The table lists 6 crystals that contain oxygen with their minimum direct gap, mean nearest-neighbour distance and effective electron mass. All values were calculated with PBE in VASP.

| crystal | structure | minimum direct gap (eV) | mean nearest-neighbour distance (Å) | electron mass (mₑ) |
|---|---|---|---|---|
| Al4As3PO16 | I-4 | 4.35 | 1.6789 | 0.7 |
| Li2MgSi2O6 | R-3 | 3.79 | 1.7213 | 0.4 |
| La2LuY3O9 | Cm | 3.77 | 2.2859 | 1.1 |
| NaLiNb2O6 | Cmmm | 2.09 | 2.0816 | 0.4 |
| KAgO | I4/mmm | 1.61 | 2.2923 | 0.6 |
| ZrGe2SnO6 | P4/mmm | 1.59 | 2.2065 | 0.3 |

The minimum direct gap ranges from 1.59 eV for ZrGe2SnO6 to 4.35 eV for Al4As3PO16. The mean nearest-neighbour distance mostly falls as the minimum direct gap rises. Crystals with a larger minimum direct gap usually show a smaller mean nearest-neighbour distance. Against the trend, the mean nearest-neighbour distance of La2LuY3O9 is larger than that of NaLiNb2O6, at 2.2859 Å against 2.0816 Å. This holds although the minimum direct gap of La2LuY3O9 is larger, at 3.77 eV against 2.09 eV. Li2MgSi2O6 and La2LuY3O9 agree closely in minimum direct gap, with 3.79 eV and 3.77 eV. They differ clearly in mean nearest-neighbour distance, with 1.7213 Å and 2.2859 Å.